The table below lists volume per atom and density for 8 crystals of space group I4/mmm that contain nickel. All values were calculated with PW91 in SIESTA 5.4.2.

| crystal | volume per atom (Å³) | density (g/cm³) |
|---|---|---|
| Be12Ni | 8.0 | 2.7 |
| YNi2B2C | 10.9 | 6.1 |
| NiCu2 | 11.5 | 9.0 |
| Fe2Ni | 11.6 | 8.2 |
| Al2NiRu | 12.9 | 6.9 |
| Al2Ni | 13.4 | 4.6 |
| YNi2Si2 | 15.1 | 5.8 |
| K2NiO2 | 20.2 | 2.8 |

The volume per atom ranges from 8.0 Å³ for Be12Ni to 20.2 Å³ for K2NiO2. Knowing the density of a crystal in this table does not help predict its volume per atom. To get density, divide the mean atomic mass (in u) by the volume per atom (in Å³). Then multiply by 1.6605 for g/cm³.

Measured volumes are usually slightly smaller than those from PW91. The calculated densities are then slightly too low.